## Crystals that contain palladium and their calculated volume per atom and density

The table below lists the volume per atom and density of 15 crystals that contain palladium, calculated with PBE in VASP. The mean atomic mass follows from the formula alone and was not calculated.

| crystal | volume per atom (Å³) | mean atomic mass (u) | density (g/cm³) |
|---|---|---|---|
| Pd2Ru (cubic Laves) | 15.5 | 105 | 11.20 |
| PdSb (rock salt) | 21.4 | 114 | 8.85 |
| AlPd4 (Im-3m) | 18.1 | 91 | 8.33 |
| PdGe3 (P-62m) | 18.6 | 81 | 7.24 |
| PdPt3Se8 (P2/m) | 25.5 | 110 | 7.20 |
| RbPd3As (Pm-3m) | 23.1 | 96 | 6.90 |
| PdB3 (P-6m2) | 8.7 | 35 | 6.59 |
| PdW2Si5 (Cmmm) | 22.3 | 77 | 5.71 |
| Ti3Pd2Si (P6/mmm) | 18.8 | 64 | 5.66 |
| NaPd (Cmcm) | 19.3 | 65 | 5.56 |
| PdRuS3 (cubic perovskite) | 19.3 | 61 | 5.24 |
| KZn5Pd (P4/mmm) | 22.0 | 67 | 5.09 |
| NaPdC (P4/mmm) | 16.5 | 47 | 4.76 |
| YPdCl5 (P4/mmm) | 25.4 | 53 | 3.48 |
| Na2Pd (antifluorite) | 27.4 | 51 | 3.08 |

The mean atomic mass and the density broadly rise together. Crystals with a higher mean atomic mass mostly also have a higher density. Compare KZn5Pd with PdB3. The mean atomic mass is 67 u for KZn5Pd and 35 u for PdB3, so it is higher for KZn5Pd, yet the density of KZn5Pd, 5.09 g/cm³, is lower than the 6.59 g/cm³ of PdB3. Although its atoms are heavier, KZn5Pd is the less dense of the two. The reason is its larger volume per atom, 22.0 Å³ compared with 8.7 Å³ for PdB3, since density is mean atomic mass over volume per atom. The density ranges from 3.08 g/cm³ for Na2Pd to 11.20 g/cm³ for Pd2Ru.